**A computational survey of density of states near the Fermi level and mean nearest-neighbour distance in crystals that contain gallium**

This table lists 9 crystals that contain gallium together with their density of states near the Fermi level and mean nearest-neighbour distance, each computed with rev-vdW-DF2 as implemented in Quantum ESPRESSO.

| crystal | structure | DOS within 0.2 eV of the Fermi level (states/eV per atom) | mean nearest-neighbour distance (Å) |
|---|---|---|---|
| GaSb | rock salt | 0.590 | 2.8845 |
| GaPbTe | R-3m | 0.538 | 2.7366 |
| GaSb | P4/nmm | 0.491 | 3.0741 |
| GaSe | rock salt | 0.430 | 2.7532 |
| GaGe2BiTe5 | P3m1 | 0.407 | 2.9422 |
| GaCI | P-3m1 | 0.312 | 2.1880 |
| Ga2SbBr | P-6m2 | 0.222 | 2.6796 |
| GaBAsN | P3m1 | 0.218 | 2.0951 |
| Ga2Ge2S5 | P-3m1 | 0.101 | 2.5257 |

GaSb (P4/nmm) shows the largest mean nearest-neighbour distance of the set (3.0741 Å). At the other end lies GaBAsN, with 2.0951 Å. A higher density of states near the Fermi level is, for the most part, accompanied by a larger mean nearest-neighbour distance. Comparing GaPbTe with GaGe2BiTe5 illustrates a departure from the trend. With a density of states near the Fermi level of 0.538 states/eV per atom against 0.407 states/eV per atom, GaPbTe might be expected to follow the pattern, yet its mean nearest-neighbour distance of 2.7366 Å is smaller than the 2.9422 Å found for GaGe2BiTe5. Comparing Ga2SbBr with GaBAsN, the density of states near the Fermi level is almost unchanged (0.222 states/eV per atom and 0.218 states/eV per atom), yet the mean nearest-neighbour distance separates them clearly, with 2.6796 Å and 2.0951 Å.